The table lists the minimum direct gap and ionisation energy of 6 sheets that contain tungsten, as calculated with r2SCAN+rVV10 in VASP. The crystal structures had been relaxed beforehand with PBE+D3(BJ).

```
crystal                   form  minimum direct gap (eV)  ionisation energy (eV)
WMoO4             single layer                     1.90                   6.895
WS2      turned 180°, S over S                     2.07                   5.682
WMoS4                 2 layers                     1.82                   5.560
WMoSe4                4 layers                     1.29                   5.106
WSe2                  3 layers                     1.73                   5.051
W2TeSe3               2 layers                     1.40                   4.636
```

WS2 shows the largest minimum direct gap of the table and WMoSe4 the smallest. Where the minimum direct gap is larger, the ionisation energy is usually higher too.

Not all crystals follow this pattern. For WS2, the minimum direct gap is 2.07 eV and thus larger than the 1.90 eV of WMoO4, while the ionisation energy of WS2 (5.682 eV) is lower than that of WMoO4 (6.895 eV). Averaged over the 3 crystals that contain selenium, the minimum direct gap is 1.47 eV. The remaining crystals average 1.93 eV.